This table contains 16 crystals of three elements. Their shear modulus, minimum optical phonon frequency and volume per atom were computed with SevenNet-0+D3(BJ) in SevenNet.

```
crystal      structure  shear modulus (GPa)  min. optical phonon at Γ (cm⁻¹)  volume per atom (Å³)
BaInAs            P3m1                 8.21                             74.5                  31.9
TaSbBr8           P2/m                 6.04                            -25.4                  31.4
Sr2I2O            Cmmm                15.15                             28.2                  30.1
Sb2TeSe           P3m1                12.92                             17.5                  29.3
GaIn3Se4            Pm                12.99                             32.0                  28.4
Sb4Te3S3          C2/m                10.99                            -89.0                  28.2
GaInSe2            R3m                13.79                             34.9                  27.3
In2HgS4            I-4                12.69                             48.4                  25.5
AlAuSe2         Pmn2_1                15.47                             30.1                  23.5
SnSiO4            R-3m                25.07                           -255.2                  22.3
Ga8As3P5            Pm                29.60                             72.4                  21.1
Zn5SeS4           Imm2                28.57                             60.8                  20.1
Zr2N2O          I4/mmm                24.50                            126.1                  18.0
TiNiSn    half-Heusler                28.94                            175.4                  16.9
Ga5In2N7         I-4m2                71.64                             71.2                  12.6
GePbO4          Pmn2_1                61.54                             68.5                  11.9
```

In most cases, the volume per atom is smaller where the shear modulus is higher. One departure is seen for Sr2I2O, whose shear modulus of 15.15 GPa is higher than the 12.69 GPa of In2HgS4, while its volume per atom of 30.1 Å³ is larger than the 25.5 Å³ of In2HgS4.

Likewise, Sb2TeSe is found to have a higher shear modulus than Sb4Te3S3, 12.92 GPa as opposed to 10.99 GPa, while its volume per atom is nevertheless larger, with 29.3 Å³ for Sb2TeSe and 28.2 Å³ for Sb4Te3S3. The shear modulus ranges from 6.04 GPa for TaSbBr8 to 71.64 GPa for Ga5In2N7.

In the table, negative phonon frequencies denote imaginary frequencies, which indicate that the structure is not stable in this form.